Each row is one of 17 crystals of space group Pm that contain phosphorus. The columns give the Poisson's ratio and maximum zone-centre phonon frequency without LO shift. These are calculated values (GFN1-xTB, tblite). Whether all of these crystals can be made is not clear from these calculations. Some of them exist only on paper.

```
crystal	Poisson's ratio	max. phonon at Γ, no LO shift (cm⁻¹)
Ga4SbAs2P	0.293	294
Ga8Sb2As3P3	0.292	323
In2AsP	0.358	335
In8As5P3	0.362	338
AlGa5As5P	0.283	364
AlGaIn6P8	0.323	378
Al2Ga4As3P3	0.277	380
Al7GaP8	0.264	385
Al2Ga3InP6	0.284	392
Al4AsP3	0.270	394
Al2Ga2SbP3	0.288	397
Al4As3P	0.305	398
AlGa2BiP4	0.278	401
Al6As5P	0.312	406
Al2AsP	0.292	411
Al8As5P3	0.301	417
Al3BAs2P2	0.301	561
```

The Poisson's ratio spans from 0.264 for Al7GaP8 to 0.362 for In8As5P3. We find no clear link between maximum zone-centre phonon frequency without LO shift and Poisson's ratio in this data. Of the crystals listed, 4 contain indium. Their Poisson's ratio averages 0.332, against 0.289 for the others.